**Computed values of mean nearest-neighbour distance and formation energy for crystals that contain rhodium**

Calculations with PBEsol in VASP were carried out for 11 crystals that contain rhodium. The table gives the resulting mean nearest-neighbour distance and formation energy. The mean atomic mass is derived from the formula alone and does not come from the calculations.

| crystal | structure | mean atomic mass (u) | mean nearest-neighbour distance (Å) | formation energy (eV/atom) |
|---|---|---|---|---|
| CoNi2Rh3 | R32 | 80.84 | 2.56 | 0.0696 |
| Pt5Rh2Ru7 | P3m1 | 134.91 | 2.63 | 0.0167 |
| Pt2Rh | CdI2 type | 164.36 | 2.71 | 0.0024 |
| YNi2Rh3 | Cmmm | 85.84 | 2.54 | -0.2843 |
| Al8Co3Cu3Rh2 | Pmm2 | 49.32 | 2.49 | -0.5922 |
| RhSbS | P2_13 | 85.58 | 2.45 | -0.6521 |
| BaRh2Ge2 | I4/mmm | 97.68 | 2.62 | -0.7685 |
| Al8CoRh2IrRu4 | Cmmm | 67.32 | 2.55 | -0.8077 |
| Al4CoPtRh2 | P4/mmm | 70.97 | 2.54 | -0.9134 |
| HfRhSb | half-Heusler | 134.39 | 2.69 | -0.9674 |
| Al5CoRh4 | P4/m | 60.55 | 2.52 | -0.9913 |

Crystals with a higher mean atomic mass tend to have a larger mean nearest-neighbour distance as well. The tendency does not hold for RhSbS and Al8CoRh2IrRu4. Although the mean atomic mass of RhSbS is higher (85.58 u, compared with 67.32 u), its mean nearest-neighbour distance of 2.45 Å is smaller than the 2.55 Å of Al8CoRh2IrRu4. The mean nearest-neighbour distance ranges from 2.45 Å for RhSbS to 2.71 Å for Pt2Rh.